Listed below are 7 crystals that contain potassium with their mean nearest-neighbour distance, formation energy, maximum zone-centre phonon frequency without LO shift and Debye temperature, all calculated with SevenNet-l3i5+D3(BJ) in SevenNet 0.13.0.

```
crystal    structure  mean nearest-neighbour distance (Å)  formation energy (eV/atom)  max. phonon at Γ, no LO shift (cm⁻¹)  elastic Debye temperature (K)
KPH2SeO3          Cm                                 1.53                      -1.501                                  2503                         295.88
KPTeH2O3          Cm                                 1.56                      -1.389                                  2434                         251.40
KCdHCO3        P-6m2                                 1.66                      -1.223                                  1429                         284.11
KCdCClO3       P-6m2                                 1.90                      -1.556                                  1381                         290.78
KZr2AlO6        Pmmm                                 2.04                      -2.805                                   895                         420.03
KLiNbSbO6         R3                                 2.06                      -2.048                                   843                         568.47
KLiTaNbO6         R3                                 2.01                      -2.567                                   770                         354.97
```

KLiNbSbO6 has the highest Debye temperature in the table, at 568.47 K, and KPTeH2O3 the lowest, at 251.40 K. Crystals with a higher formation energy mostly have a lower Debye temperature, though there are exceptions. Consider KPH2SeO3 and KCdCClO3. Although the formation energy of KPH2SeO3 is higher (-1.501 eV/atom against -1.556 eV/atom), its Debye temperature is higher: 295.88 K against 290.78 K. Splitting the table, the 3 crystals that contain hydrogen average 277.13 K in Debye temperature, while the others average 408.56 K.